# Crystals that contain selenium: density, minimum direct gap and volume per atom

We calculated the density, minimum direct gap and volume per atom of 14 crystals that contain selenium with PBE+D3(BJ), using GPAW 26.7.0. The table shows the results. The mean atomic mass was not calculated with the method above. It follows from the chemical formula.

| crystal | structure | density (g/cm³) | minimum direct gap (eV) | volume per atom (Å³) | mean atomic mass (u) |
|---|---|---|---|---|---|
| SrLi4Se2Br2 | P4/mmm | 3.2 | 2.660 | 24.644 | 48.13 |
| Y2Se3 | R-3m | 5.0 | 2.138 | 27.362 | 82.95 |
| CdSbSe3 | C2/m | 5.8 | 0.643 | 27.033 | 94.22 |
| RuSe2 | Pa-3 | 8.2 | 0.599 | 17.425 | 86.34 |
| Ga4TeSe2S | P2/m | 4.9 | 0.766 | 25.251 | 74.56 |
| Bi4Se3SI4 | Pm | 7.1 | 1.535 | 31.425 | 134.37 |
| Mo4Te2Se3S3 | P3m1 | 6.8 | 0.621 | 19.718 | 81.01 |
| WSe3 | P4/ncc | 6.3 | 0.402 | 27.767 | 105.19 |
| Bi4Te5Se | P2/m | 7.9 | 0.145 | 32.818 | 155.29 |
| Ga4TeSe3 | P2/m | 5.1 | 0.565 | 26.002 | 80.43 |
| In2Se3 | Imm2 | 5.4 | 0.245 | 28.580 | 93.31 |
| Hf3SeS5 | P3m1 | 6.5 | 1.331 | 22.090 | 86.08 |
| Sn2SeS3 | C2/m | 4.9 | 1.021 | 23.195 | 68.76 |
| In8Te2Se5S | P3m1 | 5.5 | 0.238 | 30.196 | 100.04 |

RuSe2 has the highest density in the table, 8.2 g/cm³, and SrLi4Se2Br2 has the lowest, 3.2 g/cm³. Crystals with a higher mean atomic mass mostly have a higher density as well. An exception is WSe3, whose mean atomic mass of 105.19 u is higher than that of RuSe2 (86.34 u), while its density, 6.3 g/cm³, is lower than that of RuSe2, 8.2 g/cm³. The atoms of WSe3 are heavier on average, yet WSe3 is the less dense of the two. This is because they take up more room, with a volume per atom of 27.767 Å³ against 17.425 Å³ for RuSe2. In2Se3 and Mo4Te2Se3S3 form another exception: In2Se3 has the higher mean atomic mass (93.31 u against 81.01 u), but its density of 5.4 g/cm³ is lower than the 6.8 g/cm³ of Mo4Te2Se3S3. Although In2Se3 has heavier atoms than Mo4Te2Se3S3, its density is lower. The reason is the volume per atom, which is 28.580 Å³ for In2Se3 and only 19.718 Å³ for Mo4Te2Se3S3.